This entry collects the distance to the site's neighbours, maximum gap near the Fermi level and change in volume per atom of 8 point defects in crystals that contain tungsten. All values come from PBE calculations run in VASP.

| crystal | crystal structure | defect | mean distance to neighbours (Å) | max. gap near the Fermi level (eV) | change in volume (%) |
|---|---|---|---|---|---|
| WO3 | Cmcm | 16.7% F | 2.086 | 0.9 | 0.434 |
| Li2HfWO6 | R3 | Zn-doped, cell of 40 atoms | 1.987 | 3.0 | 1.044 |
| CaWO4 | I4_1/a | Mo-doped, cell of 24 atoms | 1.789 | 3.6 | -0.123 |
| Li2ZrWO6 | R3 | 8.33% N | 2.211 | 1.9 | 1.093 |
| TiWBi2O8 | C2 | 6.25% N | 1.982 | 1.2 | 3.535 |
| ZnWO4 | P2/c | V-doped, cell of 24 atoms | 1.941 | 2.4 | -1.754 |
| BaCaW2O8 | I-4 | Cl-doped, cell of 24 atoms | 2.441 | 3.0 | 5.518 |
| WTeO6 | R-3 | V-doped, +1% biaxial strain in the (0001) plane, cell of 32 atoms | 1.898 | 1.5 | 0.500 |

Of the crystals in the table, Cl-doped BaCaW2O8 has the largest change in volume per atom, at 5.518 %, and V-doped ZnWO4 has the smallest, at -1.754 %. As a rule, though with exceptions, a crystal whose distance to the site's neighbours is larger also has a larger change in volume per atom. Among the crystals that break the pattern are WO3 with 16.7% F and TiWBi2O8 with 6.25% N, where a larger distance to the site's neighbours for WO3 with 16.7% F (2.086 Å against 1.982 Å) goes with a smaller change in volume per atom (0.434 % against 3.535 %).